## Computed maximum atomic spin moments for a set of crystals of three elements

Calculations with r2SCAN in the unnamed plane-wave code gave the maximum atomic spin moments of 15 crystals of three elements, which the table reports. The geometries had been relaxed with PBE before the present calculations. The mean atomic mass follows from the chemical formula and is not a result of the calculations.

\begin{tabular}{lrrr}
\hline
crystal & structure & mean atomic mass (u) & max. spin moment of an atom (μB) \\
\hline
MnFeB8 & P2/m & 19.73 & 0.67 \\
Ti3VO8 & Cm & 26.88 & 0.75 \\
MgCoO2 & Pmn2\_1 & 28.81 & 2.45 \\
VCr3C4 & Pmmm & 31.87 & 1.85 \\
Zn2Cu3O5 & R-3m & 40.14 & 0.64 \\
Fe7NiB4 & Amm2 & 41.07 & 2.52 \\
CoNiSi2 & Pmm2 & 43.45 & 0.57 \\
MnRh2O4 & spinel & 46.39 & 3.97 \\
CoSb2O4 & P4\_2/mbc & 52.35 & 2.57 \\
Cr6FeNi & Pm-3 & 53.31 & 2.17 \\
MnFeAs & P-62m & 61.90 & 3.42 \\
SrEuO2 & P4/mmm & 67.89 & 6.68 \\
Mn2ZnPd & P4/mmm & 70.42 & 3.98 \\
MnFePt & I4mm & 101.95 & 3.67 \\
GdYBi2 & R-3m & 166.03 & 7.08 \\
\hline
\end{tabular}

GdYBi2 shows the largest maximum atomic spin moment in the table, 7.08 μB. The smallest maximum atomic spin moment, 0.57 μB, belongs to CoNiSi2. As a tendency, the crystals with the larger maximum atomic spin moments also have the higher mean atomic masses. Compared with CoNiSi2, MgCoO2 has a larger maximum atomic spin moment (2.45 μB against 0.57 μB) but a mean atomic mass that is lower (28.81 u against 43.45 u). This pair runs against the tendency.